The density and band gap of crystals of space group P4/nmm

We report the calculated density and band gap of 18 crystals of space group P4/nmm. All values come from LDA runs in GPAW 26.7.0. Calculated densities are expected to be slightly high, since LDA typically underestimates volumes a little.

```
crystal  density (g/cm³)  band gap (eV)
AgMo               10.78           0.00
HfSiTe              9.10           0.00
CuSn                8.49           0.00
MnGaSn              8.32           0.00
PbClF               7.66           3.17
WO3                 7.16           0.51
YCuAs2              7.13           0.00
SrAgTeF             6.81           1.33
CuI                 6.54           1.45
BaZnSbF             6.35           0.00
ZrSiSe              6.25           0.00
SrZnSbF             6.01           0.00
ScGaN2              5.85           0.26
SrO                 5.56           3.63
BaClF               4.88           5.08
SrClF               4.28           5.55
RbLiSe              3.87           2.40
CaClF               3.30           5.33
```

The band gap shows no steady trend as one element descends its group: CaClF 5.33 eV, SrClF 5.55 eV, BaClF 5.08 eV. In most cases, the band gap is smaller where the density is higher. The trend does not hold for PbClF and SrZnSbF. Although the density of PbClF is higher (7.66 g/cm³ versus 6.01 g/cm³), its band gap, 3.17 eV, is larger than that of SrZnSbF, 0.00 eV.